### Computed minimum direct gaps, crystals that contain sulfur

Given: the minimum direct gaps of 9 crystals that contain sulfur, as calculated with HSE06 in VASP. All crystal structures had first been relaxed with PBEsol. The mean atomic mass is not a calculated result. It follows from the formula.

```
crystal,structure,mean atomic mass (u),minimum direct gap (eV)
ZnSO4,I-4,26.91,7.18
ZnGa2S4,spinel,47.58,2.52
Zn2SeS,P-4m2,60.45,2.85
Ba3Y2S6,I4/mmm,71.11,2.50
Cd2SeS,P6_3mc,83.96,1.76
Cd3HgSe2S2,P3m1,94.99,1.23
Zn3Hg3Se5S,P3m1,102.07,0.50
In2Ag2Te3S,C2,107.53,1.03
Pb4Se3S,Pm-3m,137.22,0.51
```

Of these, ZnSO4 has the largest minimum direct gap (7.18 eV) and Zn3Hg3Se5S the smallest minimum direct gap (0.50 eV). Crystals with a higher mean atomic mass mostly have a smaller minimum direct gap. Zn2SeS and ZnGa2S4 go against it. Although the mean atomic mass of Zn2SeS (60.45 u) is higher than that of ZnGa2S4 (47.58 u), its minimum direct gap (2.85 eV) is larger than the 2.52 eV of ZnGa2S4.